# Crystals that contain tin: band gap and effective electron mass

This table contains calculated band gap and effective electron mass for 9 crystals that contain tin. Method: r2SCAN. Program: GPAW.

```
crystal,structure,band gap (eV),electron mass (mₑ)
Si4SnC5,Imm2,1.2,0.3
TiSnS4,Imma,0.3,0.2
Si3SnC4,P-43m,2.1,0.5
SrSn2PbO6,P4/mmm,2.2,0.3
Ba3HfSn2O9,Cmmm,2.9,0.3
HfTiSn2O6,Fm-3m,2.2,0.3
Cd2SnO4,Imma,0.8,0.2
GeSn5N8,F-43m,0.8,0.1
Sr2MgSn2O7,P-42_1m,2.9,0.4
```

The table shows a tendency for the band gap to be larger in crystals whose effective electron mass is larger. The tendency does not hold in every case. Compare Si3SnC4 and Ba3HfSn2O9: the former has the larger effective electron mass (0.5 mₑ against 0.3 mₑ), but its band gap is smaller (2.1 eV against 2.9 eV). Splitting the table into the 5 crystals that contain oxygen and the rest gives a mean band gap of 2.2 eV for the first group and 1.1 eV for the second.